We calculate the substitution energy and gap between filled and empty levels of 11 vanadium-doped crystals that contain oxygen. We use r2SCAN and run the calculations in VASP. The table below shows the results.

| crystal | crystal structure | defect | substitution energy (eV) | gap between filled and empty levels (eV) |
|---|---|---|---|---|
| W3MoO12 | Pmm2 | V-doped, cell of 32 atoms | 1.763 | 0.000 |
| Sr2ZnMoO6 | I4/m | V-doped, cell of 40 atoms | 0.976 | 0.000 |
| La2Ti2O7 | Cmc2_1 | V-doped, cell of 44 atoms | 2.095 | 1.126 |
| ZrTiO4 | C2/m | V-doped, cell of 36 atoms | 2.263 | 1.314 |
| BPO4 | I-4 | V-doped, cell of 30 atoms | 0.258 | 3.783 |
| Na2MoO4 | spinel | V-doped, cell of 28 atoms | 1.448 | 0.124 |
| LiNbO2 | P6_3/mmc | V-doped, cell of 32 atoms | 0.349 | 1.471 |
| SrTiO3 | I4/mcm | V-doped, cell of 40 atoms | 5.216 | 0.180 |
| GeSnO4 | Cmmm | V-doped, cell of 24 atoms | −2.609 | 1.226 |
| TaNbO5 | P1 | V-doped, cell of 42 atoms | 1.897 | 2.768 |
| Al2O3 | R-3c | V-doped, cell of 40 atoms | 2.266 | 1.130 |

The substitution energy neither rises nor falls in any clear way with the gap between filled and empty levels here. Group the crystals. Those that contain molybdenum (3 of them) average 0.041 eV in gap between filled and empty levels. The remaining ones average 1.625 eV. All defects here are neutral, and we take their energies for atoms exchanged with the pure elements.